# Surface energy, density of states near the Fermi level and mean nearest-neighbour distance of films with (100) faces

Below are surface energy, density of states near the Fermi level and mean nearest-neighbour distance of 7 films with (100) faces. They come from PBEsol calculations run in the unnamed code.

```
crystal        crystal structure    film  surface energy (J/m²)  DOS within 0.2 eV of the Fermi level (states/eV per atom)  mean nearest-neighbour distance (Å)
Ag8Au(100)                I4/mmm  17.2 Å                    1.2                                                       0.34                                 2.83
TaPd8(100)                I4/mmm   4.1 Å                    2.1                                                       1.32                                 2.64
TiSi(100)                   Cmmm   7.2 Å                    1.7                                                       0.69                                 2.62
BaPt4Si4(100)               I4/m   8.4 Å                    1.4                                                       0.34                                 2.45
FeNi(100)                   C2/m   8.1 Å                    2.3                                                       1.00                                 2.43
NiRhAs(100)               P4/nmm   3.6 Å                    1.7                                                       0.82                                 2.39
MnCoTeC(100)              Pmn2_1   4.4 Å                    1.5                                                       0.83                                 1.99
```

On the whole, the density of states near the Fermi level follows the surface energy upward. The tendency does not hold for TiSi(100) and MnCoTeC(100). TiSi(100) has a higher surface energy (1.7 J/m² vs. 1.5 J/m²). Its density of states near the Fermi level is nonetheless lower (0.69 states/eV per atom vs. 0.83 states/eV per atom).